Films with (001) faces: computed net spin moment per atom, work function and density of states near the Fermi level

The calculations covered 8 films with (001) faces. They were done in VASP 6.6.1 with rev-vdW-DF2. The table records the net spin moment per atom, work function and density of states near the Fermi level for each. The geometries came from an earlier relaxation with PBEsol.

| crystal | crystal structure | film | net moment per atom (μB) | work function (eV) | DOS within 0.2 eV of the Fermi level (states/eV per atom) |
|---|---|---|---|---|---|
| Co2Cu(001) | P2/m | 12.1 Å | 1.1 | 5.17 | 1.109 |
| MnB(001) | Pnma | 6.1 Å | 0.8 | 5.05 | 0.773 |
| MnAs(001) | Pnma | 6.0 Å | 1.2 | 5.04 | 0.803 |
| FeB(001) | Pnma | 9.9 Å | 0.8 | 5.02 | 0.705 |
| CoNi(001) | Fd-3m | 3.5 Å | 1.3 | 5.02 | 1.356 |
| CrB(001) | Cmcm | 7.2 Å | 0.3 | 5.00 | 0.854 |
| Co3Ni2Pt(001) | – | 10 Å, Co at the surface | 1.2 | 4.98 | 1.338 |
| Co(001) | fcc | 15.6 Å | 1.6 | 4.95 | 1.185 |

We saw a tendency in the table. Where the density of states near the Fermi level was higher, the net spin moment per atom was mostly larger too. Compare Co2Cu(001) with MnAs(001). The density of states near the Fermi level of Co2Cu(001) was 1.109 states/eV per atom, that of MnAs(001) was 0.803 states/eV per atom. The net spin moment per atom came to 1.1 μB and 1.2 μB. So the net spin moment per atom of Co2Cu(001) was smaller, against the tendency. The 3 crystals that contain boron had a mean net spin moment per atom of 0.6 μB. The others averaged 1.3 μB.